The table below lists the density and volume per atom of 14 crystals of space group R-3m, calculated with PBE in VASP. No calculation is behind the mean atomic mass. It is fixed by the formula. PBE usually gives volumes slightly larger than measured, and so densities slightly too low.

```json
[
  {"crystal": "AlB2P3", "density (g/cm³)": 2.69, "mean atomic mass (u)": 24, "volume per atom (Å³)": 14.6},
  {"crystal": "AlBAs2", "density (g/cm³)": 4.68, "mean atomic mass (u)": 47, "volume per atom (Å³)": 16.6},
  {"crystal": "Tl", "density (g/cm³)": 10.88, "mean atomic mass (u)": 204, "volume per atom (Å³)": 31.2},
  {"crystal": "TiTe", "density (g/cm³)": 5.29, "mean atomic mass (u)": 88, "volume per atom (Å³)": 27.5},
  {"crystal": "SbS2", "density (g/cm³)": 4.09, "mean atomic mass (u)": 62, "volume per atom (Å³)": 25.2},
  {"crystal": "Na3Se2", "density (g/cm³)": 2.98, "mean atomic mass (u)": 45, "volume per atom (Å³)": 25.3},
  {"crystal": "Li3S2", "density (g/cm³)": 1.40, "mean atomic mass (u)": 17, "volume per atom (Å³)": 20.2},
  {"crystal": "LiRu", "density (g/cm³)": 6.59, "mean atomic mass (u)": 54, "volume per atom (Å³)": 13.6},
  {"crystal": "MgSn2O3", "density (g/cm³)": 5.67, "mean atomic mass (u)": 52, "volume per atom (Å³)": 15.1},
  {"crystal": "KLiBr2", "density (g/cm³)": 2.99, "mean atomic mass (u)": 51, "volume per atom (Å³)": 28.6},
  {"crystal": "Mg2SO", "density (g/cm³)": 2.96, "mean atomic mass (u)": 24, "volume per atom (Å³)": 13.5},
  {"crystal": "BP", "density (g/cm³)": 2.73, "mean atomic mass (u)": 21, "volume per atom (Å³)": 12.7},
  {"crystal": "Si4Ge", "density (g/cm³)": 2.92, "mean atomic mass (u)": 37, "volume per atom (Å³)": 21.1},
  {"crystal": "Y2AlN3", "density (g/cm³)": 3.65, "mean atomic mass (u)": 41, "volume per atom (Å³)": 18.7}
]
```

As a general tendency, a higher mean atomic mass goes with a higher density in this table. Compare TiTe with LiRu. The mean atomic mass of TiTe is higher (88 u against 54 u), yet its density (5.29 g/cm³) is lower than that of LiRu (6.59 g/cm³). The lower density of TiTe despite its heavier atoms comes from the space they occupy, 27.5 Å³ per atom against 13.6 Å³ for LiRu. Likewise, SbS2 shows a higher mean atomic mass than MgSn2O3 (62 u vs. 52 u), while its density is lower (4.09 g/cm³ vs. 5.67 g/cm³). Although the atoms of SbS2 are heavier than those of MgSn2O3, its volume per atom of 25.2 Å³, against 15.1 Å³, makes it the less dense of the two. Density ranges from 1.40 g/cm³ for Li3S2 up to 10.88 g/cm³ for Tl.